Calculated density of states near the Fermi level, formation energy and mean nearest-neighbour distance of crystals of space group P4/mmm

The following 9 crystals of space group P4/mmm are listed with their density of states near the Fermi level, formation energy and mean nearest-neighbour distance, as calculated with PBEsol in the program VASP.

\begin{tabular}{lrrr}
\hline
crystal & DOS within 0.2 eV of the Fermi level (states/eV per atom) & formation energy (eV/atom) & mean nearest-neighbour distance (Å) \\
\hline
CsZn4Sb2As & 0.1 & -0.1713 & 2.81 \\
ZrCdSeO2 & 0.2 & -1.8037 & 2.34 \\
ZrHfGe2 & 0.2 & -0.7293 & 2.69 \\
Mn2CoAu & 0.5 & 0.0851 & 2.55 \\
Nb5WMo4 & 0.6 & -0.1160 & 2.77 \\
TaPd & 0.7 & -0.3190 & 2.78 \\
ZrCu2Pd & 0.8 & -0.1271 & 2.68 \\
CoCuMo2 & 1.0 & 0.1525 & 2.60 \\
CoMo3 & 1.2 & 0.1689 & 2.64 \\
\hline
\end{tabular}

The density of states near the Fermi level ranges from 0.1 states/eV per atom for CsZn4Sb2As to 1.2 states/eV per atom for CoMo3. On the whole, the density of states near the Fermi level and the formation energy rise together: where the density of states near the Fermi level is higher, the formation energy is mostly higher too.

The trend does not hold everywhere. Compared with Mn2CoAu, TaPd has a higher density of states near the Fermi level (0.7 states/eV per atom against 0.5 states/eV per atom), but its formation energy is lower (-0.3190 eV/atom against 0.0851 eV/atom). On average, the density of states near the Fermi level is 0.9 states/eV per atom for the 3 crystals that contain molybdenum and 0.4 states/eV per atom for the rest.